Calculated values of density of states near the Fermi level and work function for films with (001) faces

Using CP2K 2026.2, we computed the density of states near the Fermi level and work function of 9 films with (001) faces at the LDA level. The results are listed in the table. All calculations were performed on structures that had previously been relaxed with r2SCAN.

```
crystal      crystal structure    film  DOS within 0.2 eV of the Fermi level (states/eV per atom)  work function (eV)
CuAgSn(001)             I4/mmm  18.9 Å                                                        0.3                 4.7
Al3Fe4(001)             I4/mmm   9.8 Å                                                        0.6                 3.8
LaC2(001)               I4/mmm   9.8 Å                                                        0.4                 4.3
NiGe(001)                 Pnma   8.6 Å                                                        0.5                 4.5
CaAg(001)                 Cmcm  13.7 Å                                                        0.6                 3.2
TiSi2(001)                Cmcm   5.3 Å                                                        0.5                 4.7
NiSi(001)                P2_13   8.9 Å                                                        0.3                 4.9
Y(001)                     fcc  14.9 Å                                                        2.0                 2.9
ZrC(001)             rock salt   7.0 Å                                                        0.2                 4.3
```

- For the majority of entries, a crystal whose density of states near the Fermi level is higher than that of another has a smaller work function.
- Comparing TiSi2(001) and ZrC(001) shows a deviation from this behaviour, since TiSi2(001) combines a higher density of states near the Fermi level (0.5 states/eV per atom against 0.2 states/eV per atom) with a work function that is larger (4.7 eV against 4.3 eV).
- The highest density of states near the Fermi level in the table belongs to Y(001) (2.0 states/eV per atom) and the lowest density of states near the Fermi level to ZrC(001) (0.2 states/eV per atom).